Calculated mean nearest-neighbour distance and band gap for crystals that contain scandium

Using Quantum ESPRESSO 7.5 with PBEsol, I calculated the mean nearest-neighbour distance and band gap of 19 crystals that contain scandium, as listed below.

```
crystal,mean nearest-neighbour distance (Å),band gap (eV)
Sc4Bi3Sb (Pm-3m),2.954,0.000
Sc2PBr (P4/mmm),2.859,0.000
ScAgSe2 (P-3m1),2.726,0.396
Sc3PbS4 (Pm-3m),2.682,0.000
ScNi2Sb (Heusler),2.672,0.000
Ca2Sc2As2C (P-6m2),2.568,0.000
Sc2CdS4 (spinel),2.519,0.791
Sc3ZnC (Pm-3m),2.411,0.000
CaScGeH (P-6m2),2.365,0.000
ScZrHf2N (Cmcm),2.361,0.000
Sc2Ti2S7 (C2/m),2.331,0.646
ScBiN2 (C2/m),2.261,0.321
Sc3Ga2InN6 (Cm),2.164,1.214
YSc2AlN4 (C2),2.151,0.272
YScO3 (R-3c),2.091,3.776
ScAlIn4N6 (P3m1),2.068,0.666
CaLaScO4 (I4mm),2.020,2.370
ScGaHgO4 (R3m),2.005,0.938
Sc3Al3B2N8 (Pm),1.782,1.943
```

Crystals with a larger mean nearest-neighbour distance mostly had a smaller band gap. This did not hold for ScAgSe2 compared with ScZrHf2N. With a larger mean nearest-neighbour distance of 2.726 Å against 2.361 Å, ScAgSe2 still had a larger band gap, 0.396 eV against 0.000 eV. The smallest mean nearest-neighbour distance belonged to Sc3Al3B2N8 (1.782 Å) and the largest mean nearest-neighbour distance to Sc4Bi3Sb (2.954 Å). With almost equal mean nearest-neighbour distance, 2.091 Å for YScO3 and 2.068 Å for ScAlIn4N6, the two still differed clearly in band gap, 3.776 eV against 0.666 eV. PBEsol usually gives band gaps below those found in measurements.